Here we look at 8 crystals of space group I4/mmm that contain germanium. For each one, the elastic constant C33, elastic constant C44 and Poisson's ratio were computed with PBEsol, using the unnamed plane-wave code, and the results are collected in the table.

\begin{tabular}{lrrr}
\hline
crystal & C33 (GPa) & C44 (GPa) & Poisson's ratio \\
\hline
WGe2 & 393 & 153.7 & 0.1959 \\
TaNbGe & 375 & 38.8 & 0.3876 \\
W3Ge4 & 370 & 184.6 & 0.2074 \\
TiVGe & 325 & 85.4 & 0.3273 \\
ThOs2Ge2 & 278 & 82.6 & 0.3104 \\
ThRu2Ge2 & 261 & 76.5 & 0.3056 \\
ThMn2Ge2 & 200 & 95.3 & 0.2998 \\
Sc2FeGe2Sn4 & 166 & 23.7 & 0.3331 \\
\hline
\end{tabular}

For Poisson's ratio, the table runs from 0.1959 for WGe2 up to 0.3876 for TaNbGe. Sort the rows by Poisson's ratio and the elastic constant C44 mostly drops as you go, so a higher Poisson's ratio usually means a lower elastic constant C44. The trend breaks for TiVGe and ThRu2Ge2: TiVGe has a higher Poisson's ratio (0.3273, against 0.3056 for ThRu2Ge2), but the elastic constant C44 of TiVGe is higher, at 85.4 GPa against 76.5 GPa.